Density and lattice parameter a of crystals of space group Cmm2 that contain tin, calculated values

The following table gives the density and lattice parameter a for 9 crystals of space group Cmm2 that contain tin. These values come from LDA calculations carried out in CP2K.

| crystal | density (g/cm³) | a (Å) |
|---|---|---|
| Ge2Sn3C3 | 6.31 | 5.9433 |
| ZnSn5Se6 | 6.22 | 7.2780 |
| MgSn5Se6 | 5.85 | 7.3305 |
| CdSn5Se6 | 6.34 | 7.3730 |
| Si5Sn2C | 4.14 | 7.5321 |
| Si2Ge3Sn2C | 5.31 | 7.7450 |
| Si5GeSn2 | 4.10 | 7.9940 |
| Si5Sn3 | 4.29 | 8.1065 |
| Si5Sn2Pb | 4.99 | 8.1364 |

Crystals with a higher density tend to have a smaller lattice parameter a. CdSn5Se6 departs from this trend. Its density is higher than that of ZnSn5Se6 (6.34 g/cm³ against 6.22 g/cm³), yet its lattice parameter a is larger (7.3730 Å against 7.2780 Å). The lattice parameter a is largest for Si5Sn2Pb (8.1364 Å) and smallest for Ge2Sn3C3 (5.9433 Å).